The table lists 14 films with (10-10) faces with their electron affinity and band gap. All values come from PBE calculations run in VASP 6.6.1.

| crystal | crystal structure | film | electron affinity (eV) | band gap (eV) |
|---|---|---|---|---|
| AlAuO2(10-10) | P6_3/mmc | 12.7 Å | 4.646 | 0.241 |
| BP(10-10) | wurtzite | 11.1 Å | 4.460 | 0.557 |
| InAs(10-10) | wurtzite | 7.5 Å | 4.137 | 0.789 |
| CdTe(10-10) | – | 12 Å, Te at the surface | 4.128 | 1.188 |
| HgTe(10-10) | P3_221 | 13.7 Å | 4.081 | 0.712 |
| LaCl3(10-10) | P6_3/m | 13.2 Å | 4.006 | 3.682 |
| AlAs(10-10) | wurtzite | 10.5 Å | 3.775 | 1.562 |
| Zn3SeS2(10-10) | – | 10 Å, Se at the surface | 3.748 | 1.770 |
| SiSn(10-10) | wurtzite | 7.4 Å, H-capped | 3.637 | 1.002 |
| RbMnBr3(10-10) | P6_3/mmc | 19.8 Å | 3.507 | 1.213 |
| AlSb(10-10) | wurtzite | 3.8 Å | 3.409 | 1.809 |
| Mg3Te2S(10-10) | – | 12 Å, S at the surface | 3.380 | 2.302 |
| SiC(10-10) | wurtzite | 16.1 Å, H-capped | 2.369 | 2.550 |
| Li4Cl3F(10-10) | – | 14 Å, F at the surface | 1.298 | 5.760 |

AlAuO2(10-10) has the largest electron affinity here, 4.646 eV. Li4Cl3F(10-10) has the smallest, 1.298 eV. Now compare the electron affinity with the band gap. Crystals whose electron affinity is larger mostly have a smaller band gap. This is a tendency, not a strict rule.

Compare LaCl3(10-10) with RbMnBr3(10-10). The electron affinity is 4.006 eV for LaCl3(10-10) and 3.507 eV for RbMnBr3(10-10). The band gap is 3.682 eV for LaCl3(10-10) and 1.213 eV for RbMnBr3(10-10). So here the trend breaks, since the band gap of LaCl3(10-10) is larger. The electron affinity of HgTe(10-10) is 4.081 eV. That of LaCl3(10-10) is 4.006 eV, nearly the same. But their band gap values, 0.712 eV and 3.682 eV, are clearly apart.